## Computed elastic constant C12, birefringence and Poisson's ratio of crystals that contain potassium

Calculated here with PBEsol in VASP: elastic constant C12, birefringence and Poisson's ratio of 12 crystals that contain potassium, one row per crystal.

| crystal | C12 (GPa) | birefringence, extraordinary less ordinary index | Poisson's ratio |
|---|---|---|---|
| K2TaPO6 (Fm-3m) | 121.8 | 0.0000 | 0.21 |
| K2BrClO6 (R3m) | 13.4 | −0.1362 | 0.23 |
| KYF4 (R-3m) | 47.8 | 0.0067 | 0.27 |
| KCl (CsCl type) | 6.8 | 0.0000 | 0.27 |
| KNaGeF6 (F-43m) | 17.4 | 0.0000 | 0.27 |
| K3Sb (Fm-3m) | 12.9 | 0.0000 | 0.28 |
| K2PtH4 (I4/mmm) | 11.1 | −0.0614 | 0.29 |
| K2GeF6 (P-3m1) | 21.9 | −0.0138 | 0.31 |
| CsKS (P4/nmm) | 6.6 | 0.0637 | 0.31 |
| KAlO2 (Fd-3m) | 86.7 | 0.0000 | 0.33 |
| KNbO3 (R3m) | 95.8 | −0.0876 | 0.34 |
| K4SnO4 (P-43m) | 26.8 | 0.0000 | 0.46 |

For this set, birefringence shows no obvious dependence on elastic constant C12.